### Crystals that contain iridium compared by elastic constant C33, elastic constant C13 and mean nearest-neighbour distance

The table below gives the elastic constant C33, elastic constant C13 and mean nearest-neighbour distance of 11 crystals that contain iridium, calculated with HSE06 in the unnamed code. The mean atomic mass follows from the formula of each crystal and was not calculated.

| crystal | structure | C33 (GPa) | mean atomic mass (u) | C13 (GPa) | mean nearest-neighbour distance (Å) |
|---|---|---|---|---|---|
| IrSn | P6/mmm | 343 | 155.5 | 92.8 | 2.719 |
| Ir3Ge | I4/mcm | 539 | 162.3 | 226.7 | 2.508 |
| SrIrAs | P6_3/mmc | 102 | 118.3 | 38.2 | 2.712 |
| Ti2Co3Ir3 | R-3m | 556 | 106.1 | 138.2 | 2.607 |
| TiAl5Ir | P4/mmm | 237 | 53.6 | 78.1 | 2.581 |
| AlIrO4 | I4_1md | 504 | 47.2 | 174.5 | 1.874 |
| NbAl5Ir2 | I4/mmm | 268 | 76.5 | 97.8 | 2.586 |
| InIrO4 | I4_1md | 406 | 61.8 | 166.4 | 1.938 |
| PdIrO2 | R-3m | 428 | 82.7 | 172.7 | 2.005 |
| GaIrO4 | I4_1md | 471 | 54.3 | 180.5 | 1.913 |
| IrPb | NiAs type | 266 | 199.7 | 116.7 | 2.759 |

Of all the crystals listed, Ti2Co3Ir3 has the highest elastic constant C33 (556 GPa) and SrIrAs the lowest (102 GPa). In most cases, going to a crystal with a higher elastic constant C13 also brings a higher elastic constant C33. The tendency does not hold everywhere. Take GaIrO4 and Ti2Co3Ir3: GaIrO4 has the higher elastic constant C13, 180.5 GPa against 138.2 GPa, but its elastic constant C33 of 471 GPa is lower than the 556 GPa of Ti2Co3Ir3. The series AlIrO4 504 GPa, GaIrO4 471 GPa, InIrO4 406 GPa swaps one element for its heavier neighbour in the same group, and the elastic constant C33 falls throughout.